For 9 crystals that contain zirconium I have put together the density and formation energy below. None of these numbers are measured. They come from rev-vdW-DF2 calculations run in VASP.

| crystal | density (g/cm³) | formation energy (eV/atom) |
|---|---|---|
| ZrWSnSe6 (P3m1) | 6.726 | −0.59 |
| ZrSn3Se8 (Cm) | 5.702 | −0.56 |
| ZrSn3Te3Se5 (P3m1) | 6.032 | −0.48 |
| Zr2TiTa2Se10 (P3m1) | 6.674 | −1.07 |
| Zr2Si6Ge3C5 (P3m1) | 4.447 | 0.05 |
| ZrTi2Pb3O9 (P4mm) | 7.901 | −2.58 |
| Zr3Ge2Sn3C4 (P3m1) | 5.837 | 0.20 |
| Zr2TiMoSe8 (P2/m) | 5.853 | −1.03 |
| Zr2Te5S (Pm) | 6.308 | −0.81 |

The density is highest for ZrTi2Pb3O9 (7.901 g/cm³) and lowest for Zr2Si6Ge3C5 (4.447 g/cm³). The formation energy and the density mostly move in opposite directions here, with a higher formation energy usually meaning a lower density. An example that does not fit is ZrWSnSe6, whose formation energy of −0.59 eV/atom is higher than the −1.03 eV/atom of Zr2TiMoSe8, while its density, at 6.726 g/cm³, is higher than the 5.853 g/cm³ of Zr2TiMoSe8. If you separate out the 3 crystals that contain titanium, their mean density is 6.809 g/cm³, compared with 5.842 g/cm³ for the rest.